Table of maximum gap near the Fermi level and outward shift of the neighbours for point defects in crystals that contain tellurium

This table holds calculated maximum gap near the Fermi level and outward shift of the neighbours for 9 point defects in crystals that contain tellurium. I ran the calculations in GPAW 26.7.0 at the PBEsol level.

| crystal | crystal structure | defect | max. gap near the Fermi level (eV) | mean outward shift of neighbours (Å) |
|---|---|---|---|---|
| BiSbTe2Se | – | Se vacancy (next to 2 Bi and 4 Sb), sheet, cell of 19 atoms | 0.40 | -0.1 |
| Zn6Te3SeS2 | P3m1 | Te vacancy (site 3 of 3), cell of 35 atoms | 0.24 | -0.4 |
| ZnCdTeSe | R3m | Cd-on-Zn antisite, cell of 28 atoms | 0.63 | 0.1 |
| Bi3SbTe4Se2 | – | Te vacancy (next to 1 Bi and 2 Sb), sheet, cell of 19 atoms | 0.37 | -0.1 |
| GeBi2Te4 | – | Ge-on-Bi antisite (site 1 of 2), sheet, cell of 28 atoms | 0.54 | -0.1 |
| Ga7Te10 | R32 | Te vacancy (site 2 of 5), cell of 33 atoms | 0.71 | -0.3 |
| Cd3Te2Se | I-4m2 | Se vacancy, cell of 29 atoms | 0.96 | -0.3 |
| Pb4TeSeS2 | C2/m | Se vacancy, cell of 31 atoms | 0.28 | -0.1 |
| Ga4TeSeS2 | – | Ga-on-Te antisite, sheet, cell of 32 atoms | 0.70 | -0.3 |

I see no clear relation between the maximum gap near the Fermi level and the outward shift of the neighbours in this table. The maximum gap near the Fermi level ranges from 0.24 eV for the Te vacancy in Zn6Te3SeS2 to 0.96 eV for the Se vacancy in Cd3Te2Se.